The longitudinal speed of sound, Poisson's ratio, transverse speed of sound and degree of spin polarisation near the Fermi level shown here for 10 crystals of the Cu3Au type come from PBE calculations run in GPAW.

```json
[
  {"crystal": "FeCu3", "longitudinal speed of sound (km/s)": 4.53, "Poisson's ratio": 0.4128, "transverse speed of sound (km/s)": 1.747, "degree of spin polarisation (%)": 83.8},
  {"crystal": "Ti3Ag", "longitudinal speed of sound (km/s)": 5.02, "Poisson's ratio": 0.3862, "transverse speed of sound (km/s)": 2.159, "degree of spin polarisation (%)": 9.0},
  {"crystal": "VAg3", "longitudinal speed of sound (km/s)": 3.86, "Poisson's ratio": 0.3641, "transverse speed of sound (km/s)": 1.783, "degree of spin polarisation (%)": 34.1},
  {"crystal": "MnPd3", "longitudinal speed of sound (km/s)": 4.74, "Poisson's ratio": 0.3312, "transverse speed of sound (km/s)": 2.382, "degree of spin polarisation (%)": 13.2},
  {"crystal": "CoPd3", "longitudinal speed of sound (km/s)": 4.87, "Poisson's ratio": 0.3307, "transverse speed of sound (km/s)": 2.450, "degree of spin polarisation (%)": 68.8},
  {"crystal": "MnCu3", "longitudinal speed of sound (km/s)": 4.83, "Poisson's ratio": 0.3293, "transverse speed of sound (km/s)": 2.436, "degree of spin polarisation (%)": 59.2},
  {"crystal": "Co3Ag", "longitudinal speed of sound (km/s)": 5.41, "Poisson's ratio": 0.3003, "transverse speed of sound (km/s)": 2.892, "degree of spin polarisation (%)": 74.5},
  {"crystal": "VPd3", "longitudinal speed of sound (km/s)": 5.32, "Poisson's ratio": 0.2996, "transverse speed of sound (km/s)": 2.844, "degree of spin polarisation (%)": 87.5},
  {"crystal": "Co3Pd", "longitudinal speed of sound (km/s)": 5.82, "Poisson's ratio": 0.2868, "transverse speed of sound (km/s)": 3.184, "degree of spin polarisation (%)": 75.2},
  {"crystal": "Co3Ru", "longitudinal speed of sound (km/s)": 6.14, "Poisson's ratio": 0.2617, "transverse speed of sound (km/s)": 3.490, "degree of spin polarisation (%)": 5.9}
]
```

Knowing the degree of spin polarisation near the Fermi level of a crystal here doesn't tell you much about its Poisson's ratio. VPd3 comes out on top for degree of spin polarisation near the Fermi level with 87.5 %, while Co3Ru sits at the bottom with 5.9 %.